The unnamed code was used to compute the volume per atom and formation energy of 12 crystals of space group P-6m2 that contain phosphorus with r2SCAN. The table collects the results.

| crystal | volume per atom (Å³) | formation energy (eV/atom) |
|---|---|---|
| Ni2PBr | 15.276 | −0.235 |
| W2P3 | 15.653 | −0.410 |
| Mo2PN | 12.110 | −0.435 |
| TaWMoP3 | 14.861 | −0.703 |
| Ta2P3 | 16.920 | −0.722 |
| Ti2GaP3 | 16.169 | −0.725 |
| Ti2Pb2P3Cl3 | 21.098 | −0.736 |
| Nb2P3 | 17.017 | −0.794 |
| Sc2GaP3 | 18.537 | −0.957 |
| Ba3BiP | 49.711 | −0.975 |
| HfTiSbP | 19.297 | −1.054 |
| Hf4BiAsP2 | 19.956 | −1.128 |

Ba3BiP has the largest volume per atom in the table, at 49.711 Å³. Mo2PN has the smallest, at 12.110 Å³. There is a clear trend. A larger volume per atom tends to come with a lower formation energy. A few crystals may break it. The tendency does not hold for Ni2PBr and Mo2PN. With 15.276 Å³ against 12.110 Å³, Ni2PBr has the larger volume per atom, but with −0.235 eV/atom against −0.435 eV/atom, its formation energy is higher.